**Calculated volume per atom and formation energy for crystals of space group P6_3/mmc that contain lead**

This table gives the volume per atom and formation energy of 7 crystals of space group P6_3/mmc that contain lead. The values are results of calculations with PBE in Quantum ESPRESSO. The column for mean atomic mass is taken from the formula alone, not from the calculations.

| crystal | volume per atom (Å³) | formation energy (eV/atom) | mean atomic mass (u) |
|---|---|---|---|
| La2Pb | 33.38 | -0.47 | 161.7 |
| VPbSe3 | 23.42 | -0.42 | 99.0 |
| Sc2Pb | 23.67 | -0.35 | 99.0 |
| Li2MgPb | 22.89 | -0.23 | 61.3 |
| Li2HgPb | 24.23 | -0.20 | 105.4 |
| Pd2Pb | 19.36 | -0.12 | 140.0 |
| MnCoPb | 16.20 | 0.41 | 107.0 |

Among these crystals, the volume per atom of La2Pb is largest, namely 33.38 Å³. That of MnCoPb is smallest, namely 16.20 Å³. An inverse trend is visible. Crystals with a higher formation energy mostly show a smaller volume per atom. Li2HgPb is an exception. Its formation energy is higher than that of VPbSe3 (-0.20 eV/atom against -0.42 eV/atom). Yet its volume per atom, 24.23 Å³, is larger than that of VPbSe3, 23.42 Å³.